The formation energy and volume per atom of crystals that contain calcium

Calculations with LAK in VASP yield the formation energy and volume per atom for 10 crystals that contain calcium. These values make up the table.

```
crystal              formation energy (eV/atom)  volume per atom (Å³)
Na2CaIN (P4/mmm)                        −0.7565                22.925
BaCaZr2O6 (P4/mmm)                      −3.5592                14.714
Sr2CaPbO (P4/mmm)                       −1.6151                26.987
Ca2ZrO4 (I4/mmm)                        −3.3720                14.665
Ca2NCl (P-3m1)                          −1.7189                19.438
Ca2NF (P-3m1)                           −2.1273                15.852
K2Ca2SbAs (P4mm)                        −0.9034                36.447
Ca3PbO (Pm-3m)                          −1.6810                23.401
CaAl2 (cubic Laves)                     −0.3413                21.108
Ca2LaSiP (P4mm)                         −0.4885                33.494
```

Crystals with a larger volume per atom tend to have a higher formation energy as well. The tendency does not hold for Sr2CaPbO and CaAl2. Although the volume per atom is larger for Sr2CaPbO, at 26.987 Å³ compared with 21.108 Å³, its formation energy of −1.6151 eV/atom is lower than the −0.3413 eV/atom of CaAl2.